Using Quantum ESPRESSO 7.5 at the PBE level, we obtain the surface energy and work function of 9 films with (100) faces, listed in the table.

```
crystal	crystal structure	film	surface energy (J/m²)	work function (eV)
Ca2As(100)	I4/mmm	6.9 Å	0.617	2.900
CaSn(100)	Cmcm	7.2 Å	0.775	3.446
Hf5C2N3(100)	R-3m	5.6 Å	3.437	4.912
Ti2O3(100)	Pnma	11.8 Å	1.182	4.548
ZrTiN2(100)	Pmmn	6.2 Å	2.295	3.482
LiAuO(100)	I4/mmm	13.8 Å	1.600	5.878
AlIn4P5(100)	I-4	4.6 Å	0.899	4.332
InAg3(100)	I4/mmm	8.4 Å	0.777	4.180
TiVSi3Ge(100)	C2	4.2 Å	1.488	4.367
```

Crystals with a larger work function mostly have a higher surface energy as well. Ti2O3(100) departs from this tendency. Its work function is larger than that of ZrTiN2(100) (4.548 eV against 3.482 eV), but its surface energy is lower (1.182 J/m² against 2.295 J/m²).